**A table of shear modulus, minimum optical phonon frequency and transverse speed of sound for crystals of space group Imm2**

Here we look at 11 crystals of space group Imm2. For each one, the table gives the shear modulus, minimum optical phonon frequency and transverse speed of sound as calculated with SevenNet-0 using SevenNet 0.13.0.

| crystal | shear modulus (GPa) | min. optical phonon at Γ (cm⁻¹) | transverse speed of sound (km/s) |
|---|---|---|---|
| In3Sb2P | 12.4 | 43 | 1.55 |
| MgCo2O3 | 28.0 | 97 | 2.56 |
| Mg4Cd3O7 | 33.1 | 49 | 2.69 |
| TiTaMo2 | 37.4 | 100 | 1.88 |
| Mg2Zn3O5 | 41.3 | 86 | 3.08 |
| Hf2SiC | 61.8 | 106 | 2.34 |
| YScInN3 | 79.7 | 120 | 3.61 |
| MgSiO3 | 84.0 | 169 | 4.70 |
| Nb2CO | 85.3 | 114 | 3.33 |
| TaVN2 | 106.8 | 148 | 3.17 |
| HfTi2CN2 | 136.3 | 127 | 4.07 |

Next, compare transverse speed of sound and shear modulus. In this table, a higher transverse speed of sound usually goes along with a higher shear modulus. Exceptions do occur, such as MgCo2O3 compared with TiTaMo2. With 2.56 km/s against 1.88 km/s, MgCo2O3 has the higher transverse speed of sound, but its shear modulus (28.0 GPa) is lower than that of TiTaMo2 (37.4 GPa). Among these crystals, MgSiO3 has the highest transverse speed of sound (4.70 km/s). The lowest value, 1.55 km/s, is found for In3Sb2P.